Computed formation energy and mean nearest-neighbour distance of crystals that contain carbon

For 16 crystals that contain carbon, the formation energy and mean nearest-neighbour distance given here were computed with PET-MAD-S 1.6, using UPET.

```
crystal         structure  formation energy (eV/atom)  mean nearest-neighbour distance (Å)
Ti4CN3               Pmmm                     −1.7854                               2.1189
Hf4WC5               Immm                     −0.8945                               2.2625
Zr2V2C3N             R-3m                     −0.8694                               2.1928
Ta2NbC3              C2/m                     −0.7248                               2.2215
HfTaNb2MoC5          Imm2                     −0.6434                               2.2168
Sc2C                Fd-3m                     −0.6218                               2.2793
HfNb3WC5              R3m                     −0.6156                               2.2268
Ca3Hf3Sn2C2         P-4m2                     −0.4343                               2.4971
ZrSi3C4              P3m1                     −0.1944                               1.9324
LiZnC12            P6/mmm                     −0.0133                               1.6676
Si12Ge3C            I-4m2                      0.1221                               2.2333
NbMoSi3C5              Cm                      0.1275                               1.9249
CN                   Pnnm                      0.3234                               1.4308
Ge4SnC               P3m1                      0.5433                               2.2725
SiGe2C2               R3m                      0.8002                               2.0149
Sn2C         antifluorite                      1.4936                               2.7006
```

Plotted against each other, the formation energy and the mean nearest-neighbour distance of these crystals scatter without a clear trend.